# Comparing degree of spin polarisation near the Fermi level, density of states near the Fermi level and maximum atomic spin moment across crystals of space group I4/mmm that contain oxygen

The table gives calculated degree of spin polarisation near the Fermi level, density of states near the Fermi level and maximum atomic spin moment for 12 crystals of space group I4/mmm that contain oxygen. The calculations were done in SIESTA at the PBE level. We did not need any calculation for the mean atomic mass, because it comes straight from the formula.

| crystal | degree of spin polarisation (%) | mean atomic mass (u) | DOS within 0.2 eV of the Fermi level (states/eV per atom) | max. spin moment of an atom (μB) |
|---|---|---|---|---|
| Sr2CrO4 | 99 | 41.6 | 0.4 | 1.8 |
| Mg2CrO4 | 98 | 23.5 | 0.4 | 1.8 |
| Sr2VO4 | 84 | 41.5 | 0.3 | 0.8 |
| Fe2NiO3 | 78 | 36.4 | 0.6 | 3.6 |
| SrCaCo2O4 | 77 | 38.7 | 0.7 | 1.8 |
| La2NiO4 | 77 | 57.2 | 0.4 | 0.9 |
| Sr2RuS2O2 | 62 | 53.2 | 0.5 | 1.4 |
| Sr2RhS2O2 | 53 | 53.5 | 0.7 | 0.7 |
| Sr2IrS2O2 | 34 | 66.2 | 0.6 | 0.5 |
| CrHg2O4 | 26 | 73.9 | 0.3 | 1.1 |
| Sr2RuO4 | 12 | 48.6 | 0.5 | 0.3 |
| Ca2RuO4 | 11 | 35.0 | 0.5 | 0.2 |

Crystals with a higher degree of spin polarisation near the Fermi level mostly also have a larger maximum atomic spin moment. Sr2VO4 and Sr2RuS2O2 depart from this pattern. The degree of spin polarisation near the Fermi level is higher for Sr2VO4 (84 %) than for Sr2RuS2O2 (62 %), yet the maximum atomic spin moment of Sr2VO4, at 0.8 μB, is smaller than the 1.4 μB found for Sr2RuS2O2.

Fe2NiO3 comes out with the largest maximum atomic spin moment in the table, 3.6 μB, while Ca2RuO4 has the smallest, 0.2 μB. Although Fe2NiO3 and La2NiO4 are very close in degree of spin polarisation near the Fermi level, at 78 % and 77 %, their maximum atomic spin moments of 3.6 μB and 0.9 μB are far apart. The 3 crystals that contain ruthenium have a mean maximum atomic spin moment of 0.6 μB, compared with 1.4 μB for the others.